We calculated the density and mean nearest-neighbour distance for 16 crystals of space group Imm2 and collected the results in the table below. The method was PBEsol, and the program was the unnamed code. Note for beginners: the mean atomic mass was obtained from the chemical formula alone, not from the calculations.

| crystal | density (g/cm³) | mean nearest-neighbour distance (Å) | mean atomic mass (u) |
|---|---|---|---|
| AlInBAs3 | 4.96 | 2.333 | 62.9 |
| Zr3HfSi8 | 5.78 | 2.561 | 56.4 |
| GeAs2Te2S2 | 5.37 | 2.452 | 77.4 |
| TaSi2SnC2 | 7.25 | 2.046 | 63.3 |
| AlIn2As2P | 4.79 | 2.474 | 72.9 |
| Nb2Si3C5 | 4.65 | 1.930 | 33.0 |
| Si5Sn2C3 | 4.22 | 2.082 | 41.4 |
| TaSi4C5 | 5.33 | 1.901 | 35.3 |
| TiWO4 | 5.10 | 1.872 | 49.3 |
| Si7Ge3 | 3.31 | 2.370 | 41.4 |
| Pd3Rh5Mo | 12.29 | 2.658 | 103.3 |
| CuAuSn2 | 10.08 | 2.650 | 124.5 |
| Al2InAsP2 | 3.72 | 2.422 | 50.9 |
| Nb3VN4 | 7.90 | 2.148 | 48.2 |
| Cd2HgTe3 | 6.53 | 2.811 | 134.7 |
| Si5Ge3Sn2 | 4.22 | 2.441 | 59.6 |

The largest mean nearest-neighbour distance in the table belonged to Cd2HgTe3, with 2.811 Å, and the smallest to TiWO4, with 1.872 Å. As a rule, a higher mean atomic mass went along with a larger mean nearest-neighbour distance in this table. The rule was a tendency, and it had exceptions. Not all crystals followed this. Compared with Si7Ge3, TaSi2SnC2 had a higher mean atomic mass, 63.3 u against 41.4 u, and still a smaller mean nearest-neighbour distance, 2.046 Å against 2.370 Å.